**Computed mean nearest-neighbour distance and surface energy of films that contain iron**

Using SevenNet and SevenNet-0, we determined the mean nearest-neighbour distance and surface energy of 9 films that contain iron. The table summarizes these results.

| crystal | crystal structure | film | mean nearest-neighbour distance (Å) | surface energy (J/m²) |
|---|---|---|---|---|
| Fe3Sn(0001) | P6_3/mmc | 6.4 Å | 2.521 | 1.39 |
| Fe5Ni(010) | Cmmm | 7.8 Å | 2.436 | 1.44 |
| FeCoNi(110) | I4mm | 8.7 Å | 2.434 | 1.85 |
| CaFe2As2(100) | I4/mmm | 7.9 Å | 2.431 | 1.15 |
| Fe3Ni2Pt(100) | Cmmm | 3.7 Å | 2.430 | 1.79 |
| MnFeCo2(110) | P4mm | 6.9 Å | 2.414 | 2.15 |
| FeCo3(001) | P2/m | 8.1 Å | 2.413 | 1.95 |
| Ti2FeS4(001) | C2/m | 15.8 Å | 2.331 | 0.40 |
| MnFeB8(110) | P2/m | 5.0 Å | 1.752 | 1.81 |

The values gave no indication of a clear link between the surface energy and the mean nearest-neighbour distance. Of the crystals listed, MnFeCo2(110) had the highest surface energy (2.15 J/m²) and Ti2FeS4(001) the lowest (0.40 J/m²).